Computed maximum lasting d-shell moment and maximum instantaneous d-shell moment for a set of crystals that contain manganese

Here we look at 12 crystals that contain manganese. Their maximum lasting d-shell moment and maximum instantaneous d-shell moment, as listed below, are results of calculations with PBEsol+DMFT, performed in w2dynamics 1.1.5 on the bands of Quantum ESPRESSO 7.5. All structures had been relaxed beforehand, using PBEsol. The calculations assume a paramagnet at 600 K. Unlike the other columns, the mean atomic mass does not come from the calculations but from the formula of each crystal.

| crystal | structure | max. lasting moment of a d shell (μB) | mean atomic mass (u) | max. instantaneous moment of a d shell (μB) |
|---|---|---|---|---|
| MnSi | P2_13 | 0.634 | 41.5 | 1.9 |
| BaMnAsF | P4/nmm | 4.535 | 71.5 | 4.6 |
| MnGe | P2_13 | 1.273 | 63.8 | 2.3 |
| BaMn2In2 | I4/mmm | 3.743 | 95.4 | 3.8 |
| MnNi | CsCl type | 3.535 | 56.8 | 3.7 |
| MnFe2Ge | Heusler | 2.765 | 59.8 | 3.1 |
| MnFe2Si | Heusler | 2.666 | 48.7 | 3.0 |
| MnRu | CsCl type | 3.001 | 78.0 | 3.3 |
| MnPt7 | Cmmm | 3.913 | 177.6 | 4.0 |
| Mn3Ni2Pt | Pmma | 3.728 | 79.5 | 3.9 |
| MnPt5 | Cmmm | 3.905 | 171.7 | 4.0 |
| MnCd2 | P4/mmm | 3.364 | 93.3 | 3.5 |

Among these crystals, the maximum instantaneous d-shell moment is largest for BaMnAsF and smallest for MnSi, with values of 4.6 μB and 1.9 μB respectively. In most cases, a crystal whose maximum instantaneous d-shell moment is larger also has a maximum lasting d-shell moment that is larger. Not every crystal fits this picture. For Mn3Ni2Pt the maximum instantaneous d-shell moment is 3.9 μB, which is larger than the 3.8 μB of BaMn2In2, but for BaMn2In2 the maximum lasting d-shell moment is 3.743 μB, and that of Mn3Ni2Pt, 3.728 μB, is smaller. Of the crystals in the table, 3 contain platinum. Their mean maximum instantaneous d-shell moment is 4.0 μB, whereas the remaining crystals have a mean of 3.2 μB.